Computed values of density of states near the Fermi level and Fermi velocity in crystals of two elements

Elk 10.4.9 was used with PBE+SOC to calculate density of states near the Fermi level and Fermi velocity. The calculations cover 16 crystals of two elements. The table below gives the results. The structures used here come from a prior relaxation with PBE. Mean atomic masses are taken from the chemical formulas. They are not outputs of the calculations.

| crystal | structure | mean atomic mass (u) | DOS within 0.2 eV of the Fermi level (states/eV per atom) | mean Fermi velocity (×10⁵ m/s) |
|---|---|---|---|---|
| FePd | CsCl type | 81.13 | 1.5 | 2.297 |
| FePt | CsCl type | 125.46 | 1.4 | 2.583 |
| ZrHf | WC type | 134.86 | 0.9 | 3.035 |
| LaHg | CsCl type | 169.75 | 1.4 | 3.125 |
| TiGe | NiAs type | 60.25 | 0.5 | 3.321 |
| TaGe | zinc blende | 126.79 | 0.9 | 3.445 |
| SrHg | CsCl type | 144.11 | 0.7 | 5.311 |
| NbC | zinc blende | 52.46 | 0.5 | 5.329 |
| NiGe | CsCl type | 65.66 | 0.5 | 6.235 |
| CdBi2 | P6/mmm | 176.79 | 0.6 | 7.356 |
| NbW | CsCl type | 138.37 | 0.6 | 7.823 |
| Rh2P | antifluorite | 78.93 | 0.3 | 8.232 |
| Ir2P | antifluorite | 138.47 | 0.3 | 8.429 |
| TaC | rock salt | 96.48 | 0.3 | 9.298 |
| Ga2Au | antifluorite | 112.14 | 0.3 | 10.671 |
| LiGa2 | fluorite | 48.80 | 0.4 | 11.536 |

In this table, a higher density of states near the Fermi level tends to go with a lower Fermi velocity. The tendency has exceptions. Compare CdBi2 with TiGe. The density of states near the Fermi level is 0.6 states/eV per atom for CdBi2 and 0.5 states/eV per atom for TiGe, so it is higher for CdBi2. The Fermi velocity is 7.356 ×10⁵ m/s for CdBi2 and 3.321 ×10⁵ m/s for TiGe, which is higher for CdBi2. The comparison of NbW with NbC gives another exception. NbW reaches the higher density of states near the Fermi level of the two, with 0.6 states/eV per atom for NbW and 0.5 states/eV per atom for NbC. For Fermi velocity, the value of NbW is higher, with 7.823 ×10⁵ m/s for NbW and 5.329 ×10⁵ m/s for NbC. The highest Fermi velocity in the table is that of LiGa2, 11.536 ×10⁵ m/s. The lowest is that of FePd, 2.297 ×10⁵ m/s.